Computed volume per atom and formation energy of selected crystals that contain copper

Listed here are 15 crystals that contain copper with their volume per atom and formation energy. The values were calculated with PET-OMat-S, using UPET.

| crystal | structure | volume per atom (Å³) | formation energy (eV/atom) |
|---|---|---|---|
| VCuS2 | P-3m1 | 15.1 | -0.55 |
| ScCu2PS2 | I4/mmm | 18.5 | -0.50 |
| GaCuS2 | P3m1 | 19.4 | -0.49 |
| Ti2Cu3 | P4/nmm | 13.8 | -0.13 |
| Al2Cu | P2/m | 14.5 | -0.08 |
| Cu5Pt | P-3m1 | 12.7 | -0.04 |
| Ni2Cu4Pt | R3m | 12.2 | 0.00 |
| Al7Cu | P-6m2 | 15.8 | 0.00 |
| CuAgAuSn | Pmmm | 17.9 | 0.01 |
| NiCu2Ag3Sn2 | R3m | 16.7 | 0.04 |
| LiCu4Bi2P | P4/mmm | 21.8 | 0.05 |
| Al4CuAg | P4/mmm | 17.9 | 0.07 |
| NiCu4Ag | Cm | 12.6 | 0.08 |
| CuW3 | Cu3Au type | 15.1 | 0.29 |
| Cu3Bi | Fm-3m | 16.3 | 0.29 |

- The formation energy and the volume per atom show no clear relation in this table.
- A mean volume per atom of 13.8 Å³ is found for the 3 crystals that contain nickel, and one of 16.6 Å³ for the remainder.
- The volume per atom ranges from 12.2 Å³ for Ni2Cu4Pt to 21.8 Å³ for LiCu4Bi2P.

Calculations of this kind do not show whether all of these crystals can be made, and some exist only on paper.